## Calculated mean nearest-neighbour distance and elastic constant C33 for crystals that contain lead

In this section we compare 10 crystals that contain lead. With PET-OMAD-S in UPET, we calculate their mean nearest-neighbour distance and elastic constant C33, which the table lists.

```
crystal      structure  mean nearest-neighbour distance (Å)  C33 (GPa)
Ge2PbC           P-6m2                                2.173        150
Li2PbAsN        P4/mmm                                2.293        127
Pb2HN             R-3m                                2.551        123
CdPbSe2         P4/mmm                                2.942        121
Li4Ag2PbBi         R3m                                2.868         92
GeSnPb3C3          R3m                                2.313         91
ZnPb2Te2S        P-3m1                                2.898         85
Cd2SnPb2Se5        R3m                                2.916         78
SnPb3             P3m1                                2.939         55
PbTiO3            P4mm                                1.995         48
```

At 2.942 Å, the mean nearest-neighbour distance of CdPbSe2 is the largest mean nearest-neighbour distance in the table. The smallest mean nearest-neighbour distance belongs to PbTiO3, with 1.995 Å. Sorting the crystals by elastic constant C33 does not bring the mean nearest-neighbour distance into any clear order.